Here you will find calculated values of the volume per atom, Young's modulus and bulk modulus for 9 crystals of four elements. The calculations were done with PET-OMat-S+D3(BJ) in UPET. The mean atomic mass in the table is not a result of the calculations. It follows directly from the chemical formula.

```
crystal	volume per atom (Å³)	Young's modulus (GPa)	mean atomic mass (u)	bulk modulus (GPa)
SrCaTi2O6 (Fm-3m)	11.8	273.0	31.9	178.0
ScAlGa2N4 (Pm)	11.9	207.5	33.4	169.5
Ga4InAs2P3 (P1)	22.2	101.1	63.6	71.2
Ga5InAs3P3 (P3m1)	22.4	98.6	65.1	69.5
Zn2BeHgTe4 (C2)	28.0	57.1	106.3	49.0
HfSnSe2S2 (P2/m)	23.7	55.2	86.5	37.7
SrBiClO2 (Cmcm)	20.0	53.4	72.8	43.2
Cd8TeSe6S (F-43m)	29.0	38.1	95.8	48.9
Mg2Cd2HgTe5 (C2)	34.0	29.2	111.2	37.9
```

The Young's modulus ranges from 29.2 GPa for Mg2Cd2HgTe5 to 273.0 GPa for SrCaTi2O6. In most cases, a crystal whose Young's modulus is higher has a mean atomic mass that is lower, although there are exceptions. Zn2BeHgTe4 and SrBiClO2 go against this tendency. The Young's modulus of Zn2BeHgTe4 (57.1 GPa) is higher than that of SrBiClO2 (53.4 GPa), yet its mean atomic mass (106.3 u) is higher than the mean atomic mass of SrBiClO2 (72.8 u). The mean Young's modulus is 41.5 GPa for the 3 crystals that contain tellurium and 131.5 GPa for all the others.